For 12 crystals of space group P-6m2 that contain nitrogen, the table gives the volume per atom and formation energy as calculated in VASP at the r2SCAN level.

```
crystal	volume per atom (Å³)	formation energy (eV/atom)
Na2NCl	18.47	-1.01
La2HfN2O2	16.05	-2.49
Zr3CN2	12.42	-1.58
YNbN2	12.32	-1.54
Zr5TiN6	11.67	-1.90
Ta2MoCN2	10.78	-0.78
TaMoCN	10.76	-0.55
Ta5MoN6	10.71	-1.18
Ta2WN3	10.63	-0.94
Nb2VN3	10.14	-1.32
CrMo2SiN4	9.04	-0.26
Cr5W2N7	8.76	-0.37
```

Crystals with a larger volume per atom mostly have a lower formation energy. The tendency does not hold for Na2NCl and Zr5TiN6. Although Na2NCl has a larger volume per atom (18.47 Å³ against 11.67 Å³), its formation energy of -1.01 eV/atom is higher than the -1.90 eV/atom of Zr5TiN6. Na2NCl has the largest volume per atom in the table, 18.47 Å³, and Cr5W2N7 has the smallest volume per atom, 8.76 Å³.